This table summarizes calculated values of band gap and density for 13 crystals of space group P-1. Each value comes from PBE, as implemented in VASP 6.6.1.

```
crystal     band gap (eV)  density (g/cm³)
Cd2CoNiSb8           0.00              7.4
PdBiSb               0.00              9.7
NiPd2PtSi4           0.00              8.3
Ta2NbMoO8            0.00              7.9
ZrTi2SiO8            1.48              4.5
Na4SnO4              2.09              3.3
Rb4SnO4              2.15              4.1
Li8WSnO8             2.30              4.1
K4SnO4               2.34              3.0
Zr2HfTiO8            2.44              6.0
CaCd3C4O12           2.89              4.1
SiGeS4O12            3.66              2.9
Mg2B2O5              5.11              2.8
```

Crystals with a larger band gap tend to have a lower density. An example of an exception is provided by Zr2HfTiO8 and Na4SnO4. The band gap is larger for Zr2HfTiO8 (2.44 eV) than for Na4SnO4 (2.09 eV), but the density is higher for Zr2HfTiO8, at 6.0 g/cm³ against 3.3 g/cm³. Likewise, CaCd3C4O12 has a larger band gap than K4SnO4 (2.89 eV and 2.34 eV, respectively), but the density of CaCd3C4O12 is higher: 4.1 g/cm³, compared with 3.0 g/cm³ for K4SnO4. Down the group, the series Na4SnO4 2.09 eV, K4SnO4 2.34 eV, Rb4SnO4 2.15 eV gives a band gap that changes direction along the way. The 10 crystals that contain oxygen have a mean band gap of 2.45 eV, compared with 0.00 eV for the rest.

As a rule, band gaps from PBE come out smaller than the measured values. As a rule, PBE slightly overestimates volumes, which makes the resulting densities slightly too low.